The distance to the site's neighbours and substitution energy of 12 bismuth-doped crystals follow, all computed in UPET 0.3.1 with PET-MAD-S 1.6.

```
crystal,crystal structure,defect,mean distance to neighbours (Å),substitution energy (eV)
ZnHg3Te4,P-43m,"Bi-doped, cell of 32 atoms",2.78,1.3
NbSiC2,R3m,"Bi-doped, cell of 28 atoms",2.31,3.6
IrO2,P4_2/mnm,"Bi-doped, cell of 24 atoms",2.14,0.8
Zn2TeSe,P-4m2,"Bi-doped, cell of 32 atoms",2.62,2.0
ZrHfTiN3,P3m1,"Bi-doped, cell of 24 atoms",2.38,7.4
GePbO4,Cmmm,"Bi-doped, cell of 24 atoms",2.14,0.0
NiSi2,fluorite,"Bi-doped, cell of 24 atoms",2.51,3.5
Cu3SbSe4,I-42m,"Bi-doped, cell of 32 atoms",2.74,0.1
Si2GeSn,P-6m2,"Bi-doped, cell of 32 atoms",2.69,0.8
LiSbSe2,–,"Bi-doped, sheet, cell of 32 atoms",3.06,2.2
Ta2PdSe3S3,–,"Bi-doped, sheet, cell of 27 atoms",2.95,1.4
PbSnS2,P4/mmm,"Bi-doped, cell of 32 atoms",2.88,1.1
```

Sorted by substitution energy, the crystals show no clear pattern in distance to the site's neighbours. The 4 crystals that contain selenium have a mean distance to the site's neighbours of 2.84 Å, the rest 2.48 Å. These are neutral defects. Their energies count atoms as exchanged with the pure elements.